# Computed change in volume per atom, substitution energy, density of states near the Fermi level and distance to the site's neighbours of sulfur-doped crystals

All values in the table below are results of calculations with PBE in the unnamed plane-wave code. They give the change in volume per atom, substitution energy, density of states near the Fermi level and distance to the site's neighbours of 11 sulfur-doped crystals.

\begin{tabular}{lrrrrrr}
\hline
crystal & crystal structure & defect & change in volume (\%) & substitution energy (eV) & DOS within 0.4 eV of the Fermi level (states/eV per atom) & mean distance to neighbours (Å) \\
\hline
TaWMoP3 & P3m1 & S-doped, cell of 24 atoms & -0.10 & 0.628 & 0.444 & 2.50 \\
ZrNbN2 & P-6m2 & S-doped, cell of 36 atoms & 2.74 & 2.512 & 0.395 & 2.41 \\
Al2PN & C222 & S-doped, +0.8\% biaxial strain in the (110) plane, cell of 32 atoms & -0.35 & -1.226 & 0.061 & 2.35 \\
Sr2MgReO6 & Fm-3m & S-doped, cell of 40 atoms & 3.94 & 3.778 & 0.302 & 2.28 \\
NbMo3C2N2 & P3m1 & S-doped, +1.2\% biaxial strain in the (0001) plane, cell of 32 atoms & 1.30 & 1.453 & 0.307 & 2.35 \\
SiSn & Pmma & S-doped, cell of 32 atoms & -2.23 & -0.790 & 0.151 & 2.75 \\
Zr3CN & R3c & S-doped, cell of 30 atoms & 2.28 & -1.127 & 0.575 & 2.48 \\
WMoN2 & P6\_3/mmc & S-doped, cell of 32 atoms & 2.83 & 2.011 & 0.456 & 2.33 \\
AlWMo2N4 & Cm & S-doped, cell of 24 atoms & -0.97 & -1.154 & 0.380 & 2.42 \\
Cu3SbSe4 & I-42m & S-doped, cell of 32 atoms & -0.96 & -0.085 & 0.443 & 2.35 \\
Hf2Ti4C3N3 & C2 & S-doped, cell of 36 atoms & 2.92 & 1.861 & 0.321 & 2.40 \\
\hline
\end{tabular}

The density of states near the Fermi level ranges from 0.061 states/eV per atom for S-doped Al2PN to 0.575 states/eV per atom for S-doped Zr3CN. For the crystals in the table, the change in volume per atom does not follow the density of states near the Fermi level in any evident way. Although the density of states near the Fermi level of S-doped Sr2MgReO6 (0.302 states/eV per atom) is close to that of S-doped NbMo3C2N2 (0.307 states/eV per atom), their change in volume per atom differs markedly: 3.94 % against 1.30 %. The defect energies are for neutral defects, with atoms exchanged with the pure elements.